Outward shift of the neighbours, maximum shift of a host atom and density of states near the Fermi level of antimony vacancies

Listed: outward shift of the neighbours, maximum shift of a host atom and density of states near the Fermi level of 11 antimony vacancies, computed with PBEsol in the unnamed plane-wave code.

| crystal | crystal structure | defect | mean outward shift of neighbours (Å) | max. shift of a host atom (Å) | DOS within 0.4 eV of the Fermi level (states/eV per atom) |
|---|---|---|---|---|---|
| Co3Ag3Sb2 | P4mm | Sb vacancy (13-fold site), cell of 31 atoms | -0.063 | 0.222 | 0.9 |
| MnCoSb6 | C2/m | Sb vacancy (site 1 of 4), cell of 31 atoms | -0.031 | 0.402 | 0.5 |
| Zn2Ni2SbAs | P4mm | Sb vacancy, cell of 23 atoms | 0.040 | 0.096 | 0.5 |
| LaPd2Sb2 | P4/nmm | Sb vacancy (4-fold site), cell of 29 atoms | -0.052 | 0.128 | 0.5 |
| GaInSb2 | Cm | Sb vacancy (next to 4 In and 2 Sb), cell of 31 atoms | -0.418 | 1.408 | 0.4 |
| In4SbAs2P | Cmmm | Sb vacancy, cell of 31 atoms | 0.027 | 0.115 | 0.4 |
| CaHfAg2Sb4 | P4mm | Sb vacancy (next to 2 Ca, 2 Hf and 6 Sb), cell of 31 atoms | -0.057 | 0.173 | 0.4 |
| CaSb2 | Cmcm | Sb vacancy (8-fold site), cell of 23 atoms | 0.010 | 0.156 | 0.3 |
| Ga4In2Sb3P3 | Pmm2 | Sb vacancy (site 2 of 2), cell of 23 atoms | -0.351 | 0.599 | 0.2 |
| Ga4In2Sb5As | Pm | Sb vacancy (site 2 of 5), cell of 23 atoms | -0.249 | 0.732 | 0.2 |
| GaIn2Sb3 | P3m1 | Sb vacancy (next to 1 Ga and 3 In), cell of 23 atoms | -0.270 | 0.471 | 0.2 |

Where the outward shift of the neighbours is larger, the maximum shift of a host atom is usually smaller. Against this trend, the maximum shift of a host atom of the Sb vacancy in MnCoSb6 (0.402 Å) is larger than that of the Sb vacancy in CaHfAg2Sb4 (0.173 Å), even though the outward shift of the neighbours of the Sb vacancy in MnCoSb6 (-0.031 Å) is larger than that of the Sb vacancy in CaHfAg2Sb4 (-0.057 Å). The 4 crystals that contain gallium have a mean outward shift of the neighbours of -0.322 Å, the others a mean of -0.018 Å. At 0.040 Å, the outward shift of the neighbours of the Sb vacancy in Zn2Ni2SbAs is the largest in the table. The smallest is that of the Sb vacancy in GaInSb2, at -0.418 Å.